The gap between filled and empty levels and distance to the site's neighbours in this table belong to 10 zirconium-doped crystals and result from calculations with r2SCAN in the unnamed code.

| crystal | crystal structure | defect | gap between filled and empty levels (eV) | mean distance to neighbours (Å) |
|---|---|---|---|---|
| Cu2ZnSnS4 | I-42m | Zr-doped, cell of 32 atoms | 0.6 | 2.435 |
| BaTiO3 | Amm2 | Zr-doped, cell of 40 atoms | 2.7 | 2.099 |
| Sr3Ti2O7 | I4/mmm | Zr-doped, cell of 48 atoms | 2.4 | 2.049 |
| ZnS | wurtzite | Zr-doped, cell of 36 atoms | 0.1 | 2.534 |
| Nb6AsP5 | C2 | Zr-doped, cell of 60 atoms | 0.0 | 2.605 |
| Ta2NbN3 | R32 | Zr-doped, cell of 24 atoms | 0.0 | 2.277 |
| ThPdSn | half-Heusler | Zr-doped, cell of 24 atoms | 0.4 | 2.803 |
| Ga2O3 | C2/m | Zr-doped, cell of 30 atoms | 0.0 | 1.968 |
| GaSb | zinc blende | Zr-doped, cell of 32 atoms | 0.0 | 2.816 |
| MgTa2O6 | P4_2/mnm | Zr-doped, cell of 36 atoms | 0.0 | 2.084 |

Knowing the distance to the site's neighbours of a crystal here tells you little about its gap between filled and empty levels. Zr-doped GaSb has the largest distance to the site's neighbours in the table, 2.816 Å, and Zr-doped Ga2O3 has the smallest, 1.968 Å.